Densities of crystals of space group Pmm2 that contain nitrogen

The table lists the densities of 7 crystals of space group Pmm2 that contain nitrogen, which we calculate with PBE+D3(BJ) in CP2K. We take the mean atomic mass from the formula, so it does not depend on the calculations.

\begin{tabular}{lrr}
\hline
crystal & mean atomic mass (u) & density (g/cm³) \\
\hline
AlB3N4 & 14 & 2.3 \\
AlP3N4 & 22 & 3.4 \\
AlGaPN & 35 & 3.9 \\
AlGaAsN & 46 & 4.7 \\
Ga4PN3 & 44 & 4.8 \\
GaSbAsN & 70 & 5.9 \\
AlGaBiN & 80 & 6.8 \\
\hline
\end{tabular}

AlGaBiN has the highest density in the table (6.8 g/cm³), and AlB3N4 has the lowest density (2.3 g/cm³). Crystals with a higher mean atomic mass tend to have a higher density as well, although the trend is not strict. AlGaAsN departs from this trend: its mean atomic mass is higher than that of Ga4PN3 (46 u against 44 u), yet its density is lower (4.7 g/cm³ against 4.8 g/cm³).